For 14 molybdenum vacancies, the maximum shift of a host atom, outward shift of the neighbours and density of states near the Fermi level were calculated with PBE, using Quantum ESPRESSO. The values are given in the table below.

```
crystal   crystal structure                                                                  defect  max. shift of a host atom (Å)  mean outward shift of neighbours (Å)  DOS within 0.4 eV of the Fermi level (states/eV per atom)
Mo3B2                P4/mbm                             Mo vacancy (12-fold site), cell of 29 atoms                          0.066                                 -0.04                                                      0.510
ZrMoSi                 Fmmm                                            Mo vacancy, cell of 23 atoms                          0.113                                  0.00                                                      0.684
NbMoCN                 P3m1                                            Mo vacancy, cell of 35 atoms                          0.143                                  0.11                                                      0.415
GaMo3                 Pm-3n                                            Mo vacancy, cell of 31 atoms                          0.089                                 -0.01                                                      0.590
KAgMo2C2              P-6m2                                            Mo vacancy, cell of 23 atoms                          0.197                                  0.19                                                      0.582
TaMoN2                P-3m1                                            Mo vacancy, cell of 35 atoms                          0.164                                  0.05                                                      0.349
Mo2N               P6_3/mmc                                            Mo vacancy, cell of 23 atoms                          0.179                                  0.06                                                      0.677
WMoN2                 P-6m2    Mo vacancy, +1% biaxial strain in the (0001) plane, cell of 35 atoms                          0.155                                  0.04                                                      0.468
CuIrMo6              P4/mmm                    Mo vacancy (next to 4 Ir and 8 Mo), cell of 31 atoms                          0.058                                 -0.03                                                      0.864
WMo                  P4/mmm  Mo vacancy, +0.75% biaxial strain in the (001) plane, cell of 31 atoms                          0.033                                 -0.02                                                      0.530
RuMo                WC type                                            Mo vacancy, cell of 35 atoms                          0.059                                 -0.03                                                      1.022
TiMo3N4               P-6m2                              Mo vacancy (site 2 of 2), cell of 31 atoms                          0.140                                  0.04                                                      0.420
WMo3N4                P-6m2                              Mo vacancy (site 1 of 2), cell of 31 atoms                          0.182                                  0.03                                                      0.397
MoN                P6_3/mmc                              Mo vacancy (site 2 of 2), cell of 31 atoms                          0.093                                  0.01                                                      0.420
```

Of the crystals listed, the Mo vacancy in KAgMo2C2 has the largest outward shift of the neighbours, at 0.19 Å, and the Mo vacancy in Mo3B2 the smallest, at -0.04 Å. As a rule, the crystals with the larger maximum shift of a host atom are also those with the larger outward shift of the neighbours. The Mo vacancy in WMo3N4 and the Mo vacancy in NbMoCN run against this tendency. Although the Mo vacancy in WMo3N4 has the larger maximum shift of a host atom (0.182 Å, compared with 0.143 Å for the Mo vacancy in NbMoCN), its outward shift of the neighbours of 0.03 Å is smaller than the 0.11 Å of the Mo vacancy in NbMoCN.